Calculated formation energy, volume per atom and minimum direct gap of crystals of space group Pmmm

The table below lists the formation energy, volume per atom and minimum direct gap of 9 crystals of space group Pmmm, calculated with PBE in CP2K. The mean atomic mass is not a result of the calculations but follows directly from the formula.

| crystal | formation energy (eV/atom) | volume per atom (Å³) | mean atomic mass (u) | minimum direct gap (eV) |
|---|---|---|---|---|
| Zr2SiGeO8 | -2.5010 | 11.24 | 34 | 1.07 |
| HfTiO4 | -3.2661 | 11.65 | 48 | 1.82 |
| SrMgHfTiO6 | -2.9322 | 12.76 | 43 | 2.09 |
| SrHfTiPbO6 | -2.8612 | 13.30 | 62 | 2.32 |
| BaSrZrHfO6 | -3.3522 | 14.65 | 59 | 3.49 |
| CsPbICl2 | -1.4243 | 43.26 | 108 | 2.91 |
| CsSnI2Cl | -1.2058 | 44.49 | 108 | 1.83 |
| CsPbI2Cl | -1.2890 | 45.74 | 126 | 2.43 |
| Cs2Sn2I3Br3 | -1.2132 | 46.50 | 112 | 0.48 |

For volume per atom, the extremes are Cs2Sn2I3Br3 with 46.50 Å³ and Zr2SiGeO8 with 11.24 Å³. There is a tendency for the mean atomic mass to be higher where the volume per atom is larger. This does not hold for SrMgHfTiO6 and HfTiO4. The volume per atom of SrMgHfTiO6 is larger (12.76 Å³ against 11.65 Å³), while its mean atomic mass is lower (43 u against 48 u). As calculated with PBE, volumes are usually slightly above measured values, so the densities are slightly low.